# Point defects in crystals that contain niobium with their calculated density of states near the Fermi level and maximum atomic spin moment

Below are 11 point defects in crystals that contain niobium with their density of states near the Fermi level and maximum atomic spin moment. The values come from PBEsol calculations run in VASP 6.6.1.

```json
[
  {"crystal": "Ba2NbFeO6", "crystal structure": "P4/mmm", "defect": "Fe interstitial, cell of 31 atoms", "DOS within 0.4 eV of the Fermi level (states/eV per atom)": 0.33, "max. spin moment of an atom (μB)": 3.35},
  {"crystal": "NbCoCu", "crystal structure": "Imma", "defect": "12.5% Mn", "DOS within 0.4 eV of the Fermi level (states/eV per atom)": 1.17, "max. spin moment of an atom (μB)": 3.13},
  {"crystal": "TaNbAl6", "crystal structure": "C2/m", "defect": "Fe-doped, cell of 24 atoms", "DOS within 0.4 eV of the Fermi level (states/eV per atom)": 0.33, "max. spin moment of an atom (μB)": 2.71},
  {"crystal": "HfNb3Mo2N6", "crystal structure": "P3m1", "defect": "Cr-doped, cell of 48 atoms", "DOS within 0.4 eV of the Fermi level (states/eV per atom)": 0.39, "max. spin moment of an atom (μB)": 2.13},
  {"crystal": "TaNbCo8Mo2", "crystal structure": "P3m1", "defect": "Cr-doped, cell of 36 atoms", "DOS within 0.4 eV of the Fermi level (states/eV per atom)": 1.48, "max. spin moment of an atom (μB)": 1.95},
  {"crystal": "NbMnC", "crystal structure": "Pnc2", "defect": "N-doped, cell of 24 atoms", "DOS within 0.4 eV of the Fermi level (states/eV per atom)": 0.70, "max. spin moment of an atom (μB)": 1.95},
  {"crystal": "NbV2WO8", "crystal structure": "Cmm2", "defect": "V vacancy (site 1 of 2), cell of 23 atoms", "DOS within 0.4 eV of the Fermi level (states/eV per atom)": 0.38, "max. spin moment of an atom (μB)": 1.45},
  {"crystal": "NbV3O8", "crystal structure": "C2/m", "defect": "Ta-doped, cell of 48 atoms", "DOS within 0.4 eV of the Fermi level (states/eV per atom)": 0.51, "max. spin moment of an atom (μB)": 1.32},
  {"crystal": "Sr2NbRuO6", "crystal structure": "I4/m", "defect": "O vacancy (6-fold site), cell of 29 atoms", "DOS within 0.4 eV of the Fermi level (states/eV per atom)": 0.32, "max. spin moment of an atom (μB)": 1.08},
  {"crystal": "TaNb3Co8", "crystal structure": "R3m", "defect": "12.5% Fe", "DOS within 0.4 eV of the Fermi level (states/eV per atom)": 1.47, "max. spin moment of an atom (μB)": 1.05},
  {"crystal": "Nb3ReSe8", "crystal structure": "–", "defect": "W-doped, sheet, cell of 36 atoms", "DOS within 0.4 eV of the Fermi level (states/eV per atom)": 0.41, "max. spin moment of an atom (μB)": 0.00}
]
```

The maximum atomic spin moment ranges from 0.00 μB for W-doped Nb3ReSe8 to 3.35 μB for the Fe interstitial in Ba2NbFeO6. Sorted by maximum atomic spin moment, the crystals show no orderly pattern in their densities of states near the Fermi level.